Volume per atom and density of crystals of three elements: calculated values

The table lists the volume per atom and density of 15 crystals of three elements, as calculated with MS0 in VASP 6.6.1.

```
crystal                   volume per atom (Å³)  density (g/cm³)
Ga2BP3 (Cmc2_1)                         16.888            3.985
Nb6CoRh (Pm-3)                          16.434            9.085
KNbO3 (R3m)                             13.200            4.529
ZrHfO4 (I4_1/a)                         11.197            8.249
TaNbN2 (P-6)                            11.333           11.058
TaVN2 (P-6)                             10.473           10.302
ThPt2Si2 (Fmmm)                         17.511           12.866
TiSiO4 (I-4m2)                          10.115            3.829
YGaO3 (R-3c)                            11.028            6.223
TiVO4 (I-4m2)                           11.169            4.034
TaWN2 (P-6)                             11.121           14.663
TiSnO4 (I-4m2)                          12.743            5.008
TaNbC2 (P-6m2)                          11.056           11.184
KTaO3 (cubic perovskite)                12.764            6.974
RbScO2 (P6_3/mmc)                       16.780            4.018
```

In this set, the density and the volume per atom appear to be unrelated. For each crystal, the density is calculated by dividing the mean atomic mass, in u, by the volume per atom, in Å³, and multiplying by 1.6605 to obtain g/cm³. For TiVO4 and RbScO2, the densities of 4.034 g/cm³ and 4.018 g/cm³ are close, whereas the volumes per atom, 11.169 Å³ and 16.780 Å³, are not.